For 7 crystals with the bcc structure, the density of states near the Fermi level and Fermi velocity were calculated in Elk 10.4.9 with PBEsol, and the table collects the results. Structural relaxation had been done separately, with r2SCAN.

| crystal | DOS within 0.2 eV of the Fermi level (states/eV per atom) | mean Fermi velocity (×10⁵ m/s) |
|---|---|---|
| Ca | 1.704 | 3.3 |
| V | 1.797 | 3.9 |
| Ta | 1.342 | 6.0 |
| Mo | 0.626 | 7.8 |
| Cu | 0.312 | 10.7 |
| Sn | 0.590 | 14.5 |
| In | 0.458 | 14.8 |

- Where the density of states near the Fermi level was higher, the Fermi velocity was usually lower.
- A counterexample was V compared with Ca. Its density of states near the Fermi level of 1.797 states/eV per atom exceeded the 1.704 states/eV per atom of Ca, but its Fermi velocity of 3.9 ×10⁵ m/s was higher than the 3.3 ×10⁵ m/s of Ca.
- Of all entries, the density of states near the Fermi level was highest for V (1.797 states/eV per atom) and lowest for Cu (0.312 states/eV per atom).